Minimum direct gaps of crystals that contain lithium

Calculated minimum direct gaps for 12 crystals that contain lithium (r2SCAN+D3(BJ), GPAW). Before these runs the structures were relaxed with a different method, r2SCAN. The mean atomic mass needs no calculation beyond the formula.

| crystal | mean atomic mass (u) | minimum direct gap (eV) |
|---|---|---|
| Li6ZnS4 (P6_3mc) | 21.4 | 3.514 |
| Li2S (Pn-3m) | 15.3 | 3.630 |
| LiN3 (R-3m) | 12.2 | 4.547 |
| Li2S3 (Cmc2_1) | 22.0 | 2.314 |
| LiSbS2 (C2/c) | 48.2 | 0.513 |
| LiAsSe2 (C2/m) | 60.0 | 0.482 |
| LiAsSe2 (Cc) | 60.0 | 0.973 |
| LiAgGeS3 (P2_1) | 47.3 | 2.148 |
| Li2Se (antifluorite) | 31.0 | 4.107 |
| LiSbS2 (P3m1) | 48.2 | 1.081 |
| LiBiI4 (Imma) | 120.6 | 2.159 |
| LiAlS2 (I-42d) | 24.5 | 4.035 |

Most crystals with a higher mean atomic mass have a smaller minimum direct gap, but the trend is not strict. Against the trend, LiBiI4 has a minimum direct gap of 2.159 eV, larger than the 0.513 eV of LiSbS2 (C2/c), even though its mean atomic mass of 120.6 u is higher than the 48.2 u of LiSbS2 (C2/c). The largest minimum direct gap in the table is that of LiN3 (4.547 eV), the smallest that of LiAsSe2 (C2/m) (0.482 eV).